**Calculated density of states near the Fermi level, maximum atomic spin moment, surface energy and work function of films with (110) faces that contain boron**

The table lists density of states near the Fermi level, maximum atomic spin moment, surface energy and work function for 8 films with (110) faces that contain boron, all calculated with PBE in VASP.

| crystal | crystal structure | film | DOS within 0.2 eV of the Fermi level (states/eV per atom) | max. spin moment of an atom (μB) | surface energy (J/m²) | work function (eV) |
|---|---|---|---|---|---|---|
| MnFeB8(110) | P2/m | 7.5 Å | 0.33 | 0.51 | 1.8 | 4.95 |
| CoNi3B2(110) | Fmm2 | 5.4 Å | 0.95 | 1.00 | 2.4 | 4.81 |
| CoNiB(110) | Fmmm | 5.4 Å | 1.04 | 1.18 | 2.5 | 4.72 |
| FeCoNi2B2(110) | Fmm2 | 7.3 Å | 0.86 | 2.69 | 2.4 | 4.58 |
| FeCo3B2(110) | Fmm2 | 5.5 Å | 0.92 | 2.62 | 2.6 | 4.56 |
| Fe2CoNiB2(110) | Fmm2 | 5.4 Å | 0.79 | 2.78 | 2.4 | 4.46 |
| FeCoB(110) | Fmmm | 7.2 Å | 0.76 | 2.74 | 2.5 | 4.40 |
| Fe3CoB2(110) | Fmm2 | 7.2 Å | 0.78 | 2.70 | 2.6 | 4.32 |

Looking at the maximum atomic spin moment alone, the range runs from 0.51 μB for MnFeB8(110) to 2.78 μB for Fe2CoNiB2(110). As a rule, a larger work function goes with a smaller maximum atomic spin moment in this table. Compare Fe2CoNiB2(110) with Fe3CoB2(110): Fe2CoNiB2(110) has the larger work function, 4.46 eV against 4.32 eV, and still its maximum atomic spin moment (2.78 μB) is larger than that of Fe3CoB2(110) (2.70 μB).